**Notes on volume per atom and formation energy of crystals that contain titanium**

I ran r2SCAN calculations in VASP for 15 crystals that contain titanium and collected their volume per atom and formation energy in the table below. The mean atomic mass needs no calculation beyond the formula itself.

| crystal | volume per atom (Å³) | mean atomic mass (u) | formation energy (eV/atom) |
|---|---|---|---|
| TiNbO4 (Pmma) | 18.151 | 34.13 | -2.9541 |
| ZrTiS4 (C2/m) | 22.194 | 44.56 | -1.5112 |
| HfTi2Mo3N6 (P3m1) | 10.215 | 53.84 | -1.0827 |
| TiSe2 (Pca2_1) | 20.484 | 68.60 | -1.0704 |
| TiZnN2 (P3m1) | 10.630 | 35.32 | -1.0593 |
| Ti3TaC2 (P6_3/mmc) | 13.004 | 58.10 | -0.7047 |
| ZrTi2NbSi8 (Pmm2) | 14.992 | 42.05 | -0.5264 |
| TiGa3N4 (Pm-3m) | 9.680 | 39.13 | -0.5164 |
| ZrTiAl6 (P4/nmm) | 16.376 | 37.62 | -0.4840 |
| Ti5Al10Mo (P4mm) | 15.620 | 37.82 | -0.4458 |
| TiW3Si8 (Immm) | 13.531 | 68.67 | -0.3262 |
| Ti2NbVGe8 (C222) | 15.553 | 68.39 | -0.3024 |
| TiMoSiGe (P-6m2) | 15.445 | 61.13 | -0.2745 |
| TiNbCo4 (R-3m) | 12.127 | 62.75 | -0.0809 |
| Ti2W5 (C2/m) | 15.992 | 144.99 | -0.0325 |

I see no clear relation between formation energy and volume per atom in this table. TiSe2 and TiZnN2 have nearly the same formation energy (-1.0704 eV/atom and -1.0593 eV/atom) but clearly different volumes per atom: 20.484 Å³ and 10.630 Å³. The volume per atom ranges from 9.680 Å³ for TiGa3N4 to 22.194 Å³ for ZrTiS4.